We calculated the formation energy and minimum direct gap of 10 crystals that contain germanium with PBEsol, using GPAW 26.7.0, and list them in the following table. The mean atomic mass is taken from the formulas. It is not an output of the calculations.

| crystal | structure | formation energy (eV/atom) | mean atomic mass (u) | minimum direct gap (eV) |
|---|---|---|---|---|
| RbGeI3 | cubic perovskite | -0.966 | 107.76 | 0.285 |
| Hf5GeN8 | Pm | -1.269 | 76.94 | 1.383 |
| Cs2Ge2Br3Cl3 | P-4m2 | -1.340 | 75.71 | 0.433 |
| CsLiGe2 | Imm2 | 0.159 | 71.28 | 0.520 |
| WGe3Pb3O12 | R3 | -1.623 | 63.96 | 3.623 |
| La2TiGeO7 | Cmc2_1 | -2.996 | 46.39 | 2.748 |
| Ge2SnN4 | R3m | -0.008 | 45.71 | 1.006 |
| GeS2 | P4_12_12 | -0.291 | 45.58 | 2.156 |
| TiGe2SnO6 | P4mm | -1.734 | 40.78 | 2.465 |
| GeF2 | P2_12_12_1 | -2.073 | 36.88 | 4.219 |

Crystals with a higher mean atomic mass tend to have a smaller minimum direct gap. WGe3Pb3O12 runs against this trend: its mean atomic mass is higher than that of GeS2 (63.96 u against 45.58 u), yet its minimum direct gap is larger (3.623 eV against 2.156 eV). The minimum direct gap is largest for GeF2, at 4.219 eV, and smallest for RbGeI3, at 0.285 eV. Averaged over the 3 crystals that contain oxygen, the minimum direct gap is 2.945 eV, against 1.429 eV for the rest.